Crystals of space group R3m that contain arsenic: density, band gap and lattice parameter a

Below are density, band gap and lattice parameter a of 12 crystals of space group R3m that contain arsenic. The values come from revTPSS calculations run in VASP.

| crystal | density (g/cm³) | band gap (eV) | a (Å) |
|---|---|---|---|
| BeGeAs2 | 4.823 | 0.0 | 3.834 |
| Al2AsP | 3.052 | 1.4 | 3.947 |
| BeSnAs2 | 5.156 | 0.2 | 3.965 |
| Al5As4P | 3.439 | 1.4 | 3.991 |
| BePbAs2 | 6.462 | 0.0 | 4.014 |
| GaAlAs2 | 4.472 | 1.2 | 4.017 |
| Al4SbAs2P | 3.571 | 0.4 | 4.066 |
| Al2SbAs | 3.980 | 0.7 | 4.193 |
| In2AsP | 5.119 | 0.1 | 4.253 |
| GaInSbAs | 5.515 | 0.0 | 4.331 |
| In5Sb4As | 5.583 | 0.0 | 4.573 |
| K4ZnAsP | 2.203 | 1.0 | 5.680 |

Of all entries, K4ZnAsP shows the largest lattice parameter a (5.680 Å) and BeGeAs2 the smallest (3.834 Å). The table gives no clear connection between band gap and lattice parameter a. Replacing one element by the next heavier one in its group raises lattice parameter a each time: BeGeAs2 3.834 Å, BeSnAs2 3.965 Å, BePbAs2 4.014 Å.